### Crystals of four elements compared by density and mean nearest-neighbour distance

For 10 crystals of four elements, the table gives density and mean nearest-neighbour distance. Everything in it was computed with PBEsol in the unnamed code. Mean atomic mass is just worked out from the formula, so it isn't a computed result like the other columns.

| crystal | structure | density (g/cm³) | mean atomic mass (u) | mean nearest-neighbour distance (Å) |
|---|---|---|---|---|
| Mn2FeAs6C6 | P-31m | 3.91 | 45.8 | 1.860 |
| Hf2TiTaO8 | Pmm2 | 9.41 | 59.5 | 2.011 |
| Li3AgAuF5 | Imm2 | 6.76 | 42.1 | 2.029 |
| BaMg2Hg3O6 | C2/m | 7.69 | 73.6 | 2.052 |
| Hf2TiTaN2 | Amm2 | 12.28 | 102.3 | 2.122 |
| MgZr2N3Cl | P4/mmm | 4.98 | 40.6 | 2.213 |
| BaTiS2O | P4/mmm | 4.73 | 53.1 | 2.377 |
| ZnBe2CdTe4 | Cm | 5.61 | 88.3 | 2.499 |
| Al4NiIr2Ru | R-3m | 10.45 | 81.5 | 2.534 |
| Hg8Te4Se3S | C2/m | 10.07 | 149.0 | 2.851 |

Of all the crystals listed, Hf2TiTaN2 has the highest density and Mn2FeAs6C6 the lowest density: 12.28 g/cm³ and 3.91 g/cm³, respectively. There is a general tendency for the density to be higher where the mean atomic mass is higher, with some exceptions. ZnBe2CdTe4 doesn't fit that tendency. Its mean atomic mass is higher than that of Hf2TiTaO8 (88.3 u against 59.5 u), yet its density is lower (5.61 g/cm³ against 9.41 g/cm³). The explanation for ZnBe2CdTe4 being less dense than Hf2TiTaO8, despite its heavier atoms, is space. Each atom in ZnBe2CdTe4 takes up 26.13 Å³, compared with 10.49 Å³ in Hf2TiTaO8, and density is mean atomic mass over volume per atom. The same thing happens with Mn2FeAs6C6 and MgZr2N3Cl. The mean atomic mass of Mn2FeAs6C6 is higher than that of MgZr2N3Cl (45.8 u vs. 40.6 u), yet its density is lower (3.91 g/cm³ vs. 4.98 g/cm³). Why is Mn2FeAs6C6 less dense when its atoms are heavier? They take up more room, 19.47 Å³ per atom versus 13.53 Å³ for MgZr2N3Cl, and with density being mean atomic mass divided by volume per atom, that's the whole story.